The values in the table were obtained from r2SCAN+D3(BJ) calculations in GPAW and cover the band gaps of 11 crystals that contain zinc. The calculations started from crystal structures that had been relaxed with PBE+D3(BJ). The mean atomic mass in the table was not a result of the calculations but followed from the formula of each crystal.

```
crystal    structure  mean atomic mass (u)  band gap (eV)
ZnHg2Te3          C2                   142            0.5
ZnHgNCl         P3m1                    79            0.0
CaZnAsI         P3m1                    77            0.2
ZnSe2       P6_3/mmc                    74            0.0
Zn2AsBr          R3m                    71            0.0
ZnCd2SnO4       Amm2                    59            0.5
ZnCl2         Pna2_1                    45            4.6
ZnCl2           R-3m                    45            4.9
ZnCl2       P4_2/nmc                    45            4.4
ZnO         wurtzite                    41            1.2
ZnO        rock salt                    41            1.4
```

Crystals with a larger band gap mostly had a lower mean atomic mass. The tendency did not hold for ZnHg2Te3 and Zn2AsBr. Although the band gap of ZnHg2Te3 was larger (0.5 eV, compared with 0.0 eV), its mean atomic mass came out higher (142 u, compared with 71 u). A further deviation appeared when ZnCl2 (Pna2_1) was compared with ZnO (wurtzite). The mean atomic mass of ZnCl2 (Pna2_1) came out higher (45 u against 41 u), although ZnCl2 (Pna2_1) had the larger band gap (4.6 eV against 1.2 eV). Averaged over the 4 crystals that contain chlorine, the band gap was 3.5 eV. For the other crystals, the mean was 0.5 eV.